## Values of outward shift of the neighbours, maximum shift of a host atom, defect formation energy and density of states near the Fermi level in a set of point defects in crystals that contain titanium

All entries in the table come from r2SCAN+rVV10 calculations in the unnamed plane-wave code and give the outward shift of the neighbours, maximum shift of a host atom, defect formation energy and density of states near the Fermi level of 12 point defects in crystals that contain titanium.

```
crystal        crystal structure                                                             defect  mean outward shift of neighbours (Å)  max. shift of a host atom (Å)  defect formation energy (eV)  DOS within 0.4 eV of the Fermi level (states/eV per atom)
TiAl2NiCu4                  Pmmm  Ni-on-Al antisite (next to 2 Al, 8 Cu and 2 Ti), cell of 32 atoms                                 -0.04                           0.12                           0.0                                                       0.58
TiCo6Mo                    P-6m2                         Co vacancy (site 1 of 2), cell of 23 atoms                                 -0.01                           0.10                           2.0                                                       0.99
ZrHfTi2W8                   P3m1   W-on-Ti antisite (next to 3 Ti, 12 W and 1 Zr), cell of 36 atoms                                  0.00                           0.01                           1.1                                                       0.51
TiV3Al2C2                   P3m1                                Al-on-Ti antisite, cell of 32 atoms                                  0.00                           0.01                           1.7                                                       0.47
TiMo8                     I4/mmm        Ti-on-Mo antisite (next to 6 Mo and 2 Ti), cell of 27 atoms                                  0.02                           0.03                          -0.3                                                       0.58
TiTaNb2C4                   P2/m                                Nb-on-Ti antisite, cell of 32 atoms                                  0.02                           0.03                           0.9                                                       0.32
Ti2CoNi2Si4                 P3m1                                Ni-on-Co antisite, cell of 36 atoms                                  0.03                           0.04                          -0.3                                                       0.26
TiCrC2                      R-3m                                       Cr vacancy, cell of 27 atoms                                  0.03                           0.08                           4.6                                                       0.47
TiNbCN                     P-6m2                         Nb vacancy (next to 5 C), cell of 35 atoms                                  0.03                           0.08                           4.7                                                       0.38
ZrTiN2                    P4/mmm                N vacancy (next to 2 Ti and 4 Zr), cell of 31 atoms                                  0.03                           0.09                           3.7                                                       0.43
TiMnSe3                       Cm                                       Ti vacancy, cell of 29 atoms                                  0.05                           0.56                           3.2                                                       0.36
Ti2Al2NiCu2Ir              P-4m2                                Al-on-Ir antisite, cell of 32 atoms                                  0.06                           0.07                           1.9                                                       0.46
```

Crystals with a larger outward shift of the neighbours tend to have a lower density of states near the Fermi level. Exceptions exist. One is the Al-on-Ir antisite in Ti2Al2NiCu2Ir, whose outward shift of the neighbours of 0.06 Å is larger than the 0.02 Å of the Nb-on-Ti antisite in TiTaNb2C4, while its density of states near the Fermi level of 0.46 states/eV per atom is higher than the 0.32 states/eV per atom of the Nb-on-Ti antisite in TiTaNb2C4. The Ti-on-Mo antisite in TiMo8 and the Al-on-Ti antisite in TiV3Al2C2 likewise deviate from the trend. With 0.02 Å, the outward shift of the neighbours of the Ti-on-Mo antisite in TiMo8 is larger than the 0.00 Å of the Al-on-Ti antisite in TiV3Al2C2, but the density of states near the Fermi level of the Ti-on-Mo antisite in TiMo8 is higher: 0.58 states/eV per atom against 0.47 states/eV per atom. The Ni-on-Co antisite in Ti2CoNi2Si4 sits at the bottom of the density of states near the Fermi level range with 0.26 states/eV per atom, and the Co vacancy in TiCo6Mo at the top with 0.99 states/eV per atom.

Defect energies are for neutral defects, with atoms exchanged with the pure elements.